Calculated maximum atomic spin moments for crystals that contain aluminium

The following table covers 10 crystals that contain aluminium. It shows their calculated maximum atomic spin moments, obtained with PBE in Quantum ESPRESSO 7.5. The mean atomic mass follows from the formula alone. No calculation of the crystal is needed for it.

```
crystal,max. spin moment of an atom (μB),mean atomic mass (u)
LuAlFeO4 (R3m),3.286,46.0
Mn3Zn2Al (P4/mmm),3.021,53.8
MnAl (CsCl type),2.449,41.0
CrAlO3 (R3c),2.433,25.4
Al2CoO4 (spinel),2.367,25.3
Mn3Al6NiCu2 (P2/m),2.171,42.7
VAlNi2O6 (R3),1.485,29.1
AlCoNi (half-Heusler),0.892,48.2
Al2Co (CdI2 type),0.647,37.6
Al6CoNi5 (P2/m),0.326,42.9
```

The mean atomic mass does not follow the maximum atomic spin moment in any obvious way. Neither one rises or falls with the other across the table. Averaged over the 4 crystals that contain cobalt, the maximum atomic spin moment is 1.058 μB. Averaged over all other crystals, it is 2.474 μB.